Listed below are 6 point defects in crystals that contain barium together with their change in volume per atom and distance to the site's neighbours. These values were obtained from calculations with PBE performed in VASP 6.6.1.

```
crystal    crystal structure                                              defect  change in volume (%)  mean distance to neighbours (Å)
BaAl5O9             P6_3/mmc                           S-doped, cell of 30 atoms                  5.42                            2.251
BaPt5                 P6/mmm                                              10% Ag                  1.07                            2.762
BaTiO3                   R3m                          Sn-doped, cell of 35 atoms                  0.84                            2.078
BaMg2Bi2               P-3m1  16.7% In, +1.5% biaxial strain in the (0001) plane                  0.00                            3.102
BaTi2As2O             P4/mmm                          Na-doped, cell of 24 atoms                 -1.38                            3.833
Ba2S3                 I4_1md                                               25% Y                 -7.54                            2.822
```

The change in volume per atom was largest for S-doped BaAl5O9, at 5.42 %, and smallest for Ba2S3 with 25% Y, at -7.54 %. In most cases, a larger change in volume per atom was accompanied by a smaller distance to the site's neighbours. This did not hold for S-doped BaAl5O9 and Sn-doped BaTiO3. The change in volume per atom of S-doped BaAl5O9, 5.42 %, exceeded that of Sn-doped BaTiO3, 0.84 %, but the distance to the site's neighbours of S-doped BaAl5O9 was larger, at 2.251 Å against 2.078 Å. Averaged over the 3 crystals that contain oxygen, the change in volume per atom was 1.63 %, compared with -2.16 % for the remaining crystals.